The table lists the electron affinity, ionisation energy, surface energy and band gap of 17 films that contain carbon, calculated with PBEsol in SIESTA 5.4.2.

| crystal | crystal structure | film | electron affinity (eV) | ionisation energy (eV) | surface energy (J/m²) | band gap (eV) |
|---|---|---|---|---|---|---|
| ZnSnTeC(11-20) | R3m | 3.8 Å | 3.7 | 5.01 | 0.539 | 1.32 |
| Sc2CS(11-20) | P3m1 | 5.6 Å | 2.0 | 3.16 | 1.033 | 1.12 |
| Cs2PtC2(11-20) | P-3m1 | 8.4 Å | 1.1 | 1.98 | 0.370 | 0.91 |
| Si3Ge2C(100) | Imm2 | 3.6 Å | 4.2 | 4.96 | 0.989 | 0.79 |
| SnGeSiC(11-20) | P3m1 | 3.7 Å | 4.0 | 4.75 | 0.913 | 0.75 |
| Y2SeC(11-20) | R-3m | 7.4 Å | 2.4 | 3.11 | 1.492 | 0.74 |
| Si3Ge3SnC(010) | Cm | 3.8 Å | 4.2 | 4.87 | 0.924 | 0.65 |
| Si9C(11-20) | R3m | 3.7 Å | 4.4 | 5.07 | 0.982 | 0.63 |
| Nb2SeCO2(100) | P2_1 | 16.3 Å | 5.9 | 6.51 | 0.433 | 0.62 |
| Si3C(11-20) | R3m | 3.4 Å | 4.4 | 4.98 | 0.981 | 0.61 |
| Si2GeSnC2(11-20) | P3m1 | 3.5 Å | 4.1 | 4.65 | 0.903 | 0.56 |
| GePb2C(11-20) | R3m | 4.1 Å | 3.9 | 4.43 | 0.512 | 0.54 |
| SiSnC2(11-20) | R3m | 10.0 Å | 4.6 | 4.91 | 2.087 | 0.33 |
| Si3SnC4(11-20) | P3m1 | 8.0 Å | 4.7 | 4.93 | 2.320 | 0.25 |
| In2CS(11-20) | P3m1 | 5.7 Å | 4.3 | 4.56 | 0.952 | 0.21 |
| Ge7C(11-20) | P3m1 | 7.6 Å | 4.3 | 4.52 | 0.608 | 0.19 |
| Si3GeC2(100) | Imm2 | 8.0 Å | 4.9 | 5.12 | 1.708 | 0.17 |

Nb2SeCO2(100) had the largest electron affinity in the table (5.9 eV), and Cs2PtC2(11-20) had the smallest electron affinity (1.1 eV). Crystals with a higher ionisation energy mostly had a larger electron affinity as well. ZnSnTeC(11-20) was an exception when compared with In2CS(11-20). Its ionisation energy was higher, 5.01 eV against 4.56 eV, and yet its electron affinity was smaller, 3.7 eV against 4.3 eV.